## Crystals that contain oxygen: mean nearest-neighbour distance, effective hole mass, minimum direct gap and density

We calculated the mean nearest-neighbour distance, effective hole mass, minimum direct gap and density of 7 crystals that contain oxygen. The method was PBEsol, and the program was VASP.

```
crystal    structure  mean nearest-neighbour distance (Å)  hole mass (mₑ)  minimum direct gap (eV)  density (g/cm³)
NbGaPb2O6     P4/mmm                                 2.11             0.5                      1.1             8.93
KLaGeO4       P4/nmm                                 2.10             1.9                      2.0             5.51
TaNbGeO6      P4_2nm                                 2.01             1.0                      0.8             6.68
Ga2O3           Ia-3                                 1.95             1.8                      2.6             6.20
Nb2O5           Cmmm                                 1.93             2.0                      2.2             4.60
MgSc2O4       I4/mmm                                 1.88             1.1                      3.1             3.94
LuYV2O8          I-4                                 1.83             2.0                      2.6             5.98
```

There is an inverse tendency between mean nearest-neighbour distance and minimum direct gap. Crystals with a larger mean nearest-neighbour distance mostly show a smaller minimum direct gap. The trend does not hold for NbGaPb2O6 and TaNbGeO6. NbGaPb2O6 has a larger mean nearest-neighbour distance than TaNbGeO6 (2.11 Å and 2.01 Å). Its minimum direct gap of 1.1 eV is still larger than the 0.8 eV of TaNbGeO6. Of all crystals listed, MgSc2O4 has the largest minimum direct gap (3.1 eV). TaNbGeO6 has the smallest minimum direct gap (0.8 eV). The mean minimum direct gap is 1.4 eV for the 3 crystals that contain niobium. It is 2.6 eV for all other crystals listed.